We report volume per atom and formation energy of 7 crystals that contain arsenic, all computed with MACE-MPA-0 using MACE.

| crystal | structure | volume per atom (Å³) | formation energy (eV/atom) |
|---|---|---|---|
| ScNi6AsP3 | P-6m2 | 12.4 | -0.6152 |
| AlGa7As8 | Pm | 23.7 | -0.3690 |
| Al4AsN3 | Cm | 13.3 | -0.9130 |
| Al4Ga4Sb3As5 | Pm | 25.7 | -0.3023 |
| Ta2SbAsO8 | Pnn2 | 14.1 | -2.3621 |
| AlIn2Sb2As | I-4m2 | 31.8 | -0.1669 |
| NdRh2As2 | P4/nmm | 18.5 | -0.9304 |

The formation energy is highest for AlIn2Sb2As, at -0.1669 eV/atom, and lowest for Ta2SbAsO8, at -2.3621 eV/atom. A higher formation energy tends to go with a larger volume per atom. Compared with Ta2SbAsO8, ScNi6AsP3 has a higher formation energy, -0.6152 eV/atom against -2.3621 eV/atom, but a smaller volume per atom, 12.4 Å³ against 14.1 Å³. Crystals that contain aluminium (4 in total) average -0.4378 eV/atom in formation energy, the others -1.3026 eV/atom.